Listed here are 9 crystals that contain arsenic together with their volume per atom and maximum zone-centre phonon frequency without LO shift, which were obtained from PET-OMAD-S calculations in UPET.

<table>
<tr><th>crystal</th><th>volume per atom (Å³)</th><th>max. phonon at Γ, no LO shift (cm⁻¹)</th></tr>
<tr><td>ScTaZnAs (Pmmn)</td><td>18.16</td><td>316.4</td></tr>
<tr><td>Mg6AsP3 (R-3m)</td><td>21.80</td><td>375.1</td></tr>
<tr><td>ScAs (rock salt)</td><td>19.81</td><td>235.2</td></tr>
<tr><td>In3As2P (I-4m2)</td><td>27.27</td><td>299.1</td></tr>
<tr><td>Al4SbAsP2 (Pmm2)</td><td>22.96</td><td>398.2</td></tr>
<tr><td>AlSb2As3 (I-4m2)</td><td>27.96</td><td>329.6</td></tr>
<tr><td>GaSbAsP (R3m)</td><td>26.60</td><td>341.5</td></tr>
<tr><td>Ga2BAs2P (Imm2)</td><td>18.33</td><td>611.6</td></tr>
<tr><td>SbAs3 (Pm)</td><td>23.09</td><td>210.9</td></tr>
</table>

Among these crystals, AlSb2As3 has the largest volume per atom, 27.96 Å³, and ScTaZnAs the smallest volume per atom, 18.16 Å³. Here the volume per atom and the maximum zone-centre phonon frequency without LO shift appear to be largely unrelated.